For 8 crystals that contain barium, the table reports the net spin moment per atom and band gap. These are calculated values: VASP was used with HSE06 throughout. The calculations use structures that had first been relaxed with r2SCAN. The mean atomic mass in the table is not a result of the calculations. It follows directly from the chemical formula.

```
crystal                    net moment per atom (μB)  band gap (eV)  mean atomic mass (u)
BaNiF4 (Cmc2_1)                                0.33            5.5                 45.34
BaSrNiWO6 (F-43m)                              0.20            4.1                 56.35
Ba3Mn2O8 (R-3m)                                0.31            3.3                 49.99
BaSrMn2O6 (P-6m2)                              0.60            2.7                 43.08
BaCrO3 (cubic perovskite)                      0.40            0.0                 47.46
Ba2RuSnO6 (P4/mmm)                             0.20            0.0                 59.04
Ba2NbRuO6 (P4/mmm)                             0.11            0.0                 56.46
Ba4TiTa2FeO12 (I4/mmm)                         0.20            0.0                 60.35
```

As a general tendency, the net spin moment per atom is smaller where the mean atomic mass is higher. Not every pair follows the trend. Ba4TiTa2FeO12, whose mean atomic mass is higher than that of Ba2NbRuO6 (60.35 u versus 56.46 u), has a net spin moment per atom of 0.20 μB, which is larger than the 0.11 μB found for Ba2NbRuO6. The largest net spin moment per atom in the table belongs to BaSrMn2O6, at 0.60 μB. The smallest belongs to Ba2NbRuO6, at 0.11 μB.